**Computed volume per atom, elastic constant C11 and maximum zone-centre phonon frequency without LO shift for crystals that contain lithium**

We calculated the volume per atom, elastic constant C11 and maximum zone-centre phonon frequency without LO shift of 6 crystals that contain lithium. The method was optB88-vdW, and the runs were done in SIESTA. The mean atomic mass is not a calculated result. It follows directly from the formula.

```
crystal            volume per atom (Å³)  C11 (GPa)  mean atomic mass (u)  max. phonon at Γ, no LO shift (cm⁻¹)
Li5AgSO2 (P4/mmm)                13.616      95.92                 22.96                                 584.5
Li2PbAsN (P4/mmm)                17.074     106.80                 62.00                                 527.7
LiMgAgSn (F-43m)                 19.287      55.31                 64.46                                 308.0
LiMgSb (P4/nmm)                  22.104      78.55                 51.00                                 362.4
LiMgBi (P4/nmm)                  23.809      63.67                 80.08                                 341.4
LiAg3Cl4 (P-43m)                 25.703      32.01                 59.04                                 361.8
```

In the table, Li2PbAsN has the highest elastic constant C11. That value is 106.80 GPa. At the other end sits LiAg3Cl4, with 32.01 GPa. Put the volume per atom next to the elastic constant C11. Where the volume per atom is larger, the elastic constant C11 is mostly lower. Li2PbAsN and Li5AgSO2 break the pattern. The volume per atom of Li2PbAsN is larger: 17.074 Å³ against 13.616 Å³. But its elastic constant C11 is higher: 106.80 GPa against 95.92 GPa.